Values of minimum direct gaps for 8 crystals that contain hydrogen. They were calculated in SIESTA 5.4.2 with revPBE. Before these calculations, all structures had been relaxed with PBEsol. Mean atomic mass does not depend on the calculations. The formula fixes it.

```
crystal      structure  minimum direct gap (eV)  mean atomic mass (u)
KAgB2H8           P3m1                    3.558                    15
KLaZnH6           P3m1                    1.908                    28
NaAgB2H8          P3m1                    3.834                    13
TaNbH2O6            R3                    2.795                    37
InHO2           Pmn2_1                    2.200                    37
CuAgB2H8          P3m1                    2.909                    17
KLuZnH6           P3m1                    1.840                    32
Cs2Pb2H3Br3       Pmm2                    1.230                    92
```

A larger minimum direct gap mostly goes with a lower mean atomic mass in this table. Compare TaNbH2O6 with KLaZnH6. TaNbH2O6 has the larger minimum direct gap (2.795 eV against 1.908 eV), but its mean atomic mass is higher (37 u against 28 u).